## Calculated maximum zone-centre phonon frequency without LO shift and mean nearest-neighbour distance for crystals that contain titanium

This table collects 16 crystals that contain titanium. Their maximum zone-centre phonon frequency without LO shift and mean nearest-neighbour distance were calculated with MACE at the MACE-MPA-0 level.

| crystal | structure | max. phonon at Γ, no LO shift (cm⁻¹) | mean nearest-neighbour distance (Å) |
|---|---|---|---|
| CeTi2Sn2Sb | P4mm | 190.9 | 2.970 |
| Ti6CoCu | P-6m2 | 245.5 | 2.691 |
| Ti2CuAg | P4mm | 279.9 | 2.703 |
| Hf3Ti3Al2Au | Amm2 | 283.7 | 2.768 |
| TiTa2Si6 | C222 | 409.2 | 2.564 |
| Sc4TiPN4 | Cm | 491.9 | 2.193 |
| Hf2TiVN4 | P2/m | 513.0 | 2.175 |
| Zr2Ti3N5 | C2/m | 546.5 | 2.134 |
| PbTiO3 | R3m | 571.4 | 1.993 |
| Ti5NbC2N2 | C2 | 611.0 | 2.098 |
| GdTiO3 | cubic perovskite | 613.5 | 2.121 |
| Ti2TaC2 | P6_3/mmc | 621.1 | 2.123 |
| HfTiSn2O8 | I-42m | 727.9 | 1.977 |
| TiAl2PbO6 | I-42m | 737.8 | 1.992 |
| Ca2TiSnO6 | I4/m | 769.9 | 2.073 |
| TiTeH2O6 | R-3 | 1255.2 | 1.575 |

- The largest mean nearest-neighbour distance in this set belongs to CeTi2Sn2Sb (2.970 Å). The smallest belongs to TiTeH2O6 (1.575 Å).
- The maximum zone-centre phonon frequency without LO shift mostly runs against the mean nearest-neighbour distance: when the mean nearest-neighbour distance is larger, the maximum zone-centre phonon frequency without LO shift is usually lower.
- An example that goes the other way: the mean nearest-neighbour distance of Ti2TaC2 (2.123 Å) is larger than that of PbTiO3 (1.993 Å), and still Ti2TaC2 has a higher maximum zone-centre phonon frequency without LO shift, 621.1 cm⁻¹ compared with 571.4 cm⁻¹.